A survey of density of states near the Fermi level and defect formation energy in point defects in crystals that contain nickel

The table summarizes PBE results from Quantum ESPRESSO for the density of states near the Fermi level and defect formation energy of 8 point defects in crystals that contain nickel.

| crystal | crystal structure | defect | DOS within 0.4 eV of the Fermi level (states/eV per atom) | defect formation energy (eV) |
|---|---|---|---|---|
| LaNi2P2 | I4/mmm | Ni vacancy, cell of 24 atoms | 0.46 | 0.78 |
| Ti2Ni | antifluorite | Ti-on-Ni antisite, cell of 24 atoms | 1.61 | 2.69 |
| Co2NiS4 | spinel | Co vacancy, cell of 27 atoms | 0.63 | 2.66 |
| In2Ni3S2 | R-3m | Ni vacancy, cell of 27 atoms | 0.47 | 0.73 |
| InNi4Sb | P-6m2 | In-on-Sb antisite, cell of 36 atoms | 0.65 | 0.24 |
| VNi3 | I4/mmm | Ni-on-V antisite, cell of 36 atoms | 1.01 | 0.19 |
| FeNi3 | I4/mmm | Ni vacancy (site 1 of 2), cell of 31 atoms | 0.95 | 1.49 |
| Al4Ni | R-3m | Ni vacancy, cell of 34 atoms | 0.39 | 0.39 |

The highest defect formation energy in the table belongs to the Ti-on-Ni antisite in Ti2Ni (2.69 eV), and the lowest to the Ni-on-V antisite in VNi3 (0.19 eV). The density of states near the Fermi level does not follow the defect formation energy in any clear way across this set. The defect formation energy of the Ti-on-Ni antisite in Ti2Ni, 2.69 eV, is close to that of the Co vacancy in Co2NiS4, 2.66 eV. Their density of states near the Fermi level values, however, are clearly apart (1.61 states/eV per atom for the Ti-on-Ni antisite in Ti2Ni and 0.63 states/eV per atom for the Co vacancy in Co2NiS4). The defects are neutral, and their energies refer to atoms exchanged with the pure elements.